The table that follows gives calculated values of elastic constant C13, lattice parameter c and Debye temperature for 8 crystals with the wurtzite structure. All calculations were run in SevenNet 0.13.0 with SevenNet-0+D3(BJ).

\begin{tabular}{lrrr}
\hline
crystal & C13 (GPa) & c (Å) & elastic Debye temperature (K) \\
\hline
CdTe & 31.28 & 7.5597 & 123.85 \\
CdSe & 38.77 & 7.0920 & 157.76 \\
CdS & 45.36 & 6.7861 & 191.41 \\
ZnSe & 41.58 & 6.5824 & 243.60 \\
InN & 76.66 & 5.7573 & 350.35 \\
ZnO & 105.56 & 5.2660 & 375.78 \\
GaN & 105.61 & 5.2066 & 559.73 \\
AlN & 115.58 & 4.9737 & 846.13 \\
\hline
\end{tabular}

Within this set, AlN shows the highest elastic constant C13 and CdTe the lowest. Crystals with a higher elastic constant C13 tend to have a smaller lattice parameter c. The tendency is not without exceptions. Thus CdS has a higher elastic constant C13 than ZnSe (45.36 GPa against 41.58 GPa), yet its lattice parameter c is larger: 6.7861 Å compared with 6.5824 Å. The 3 crystals that contain cadmium have a mean elastic constant C13 of 38.47 GPa, compared with 89.00 GPa for the rest.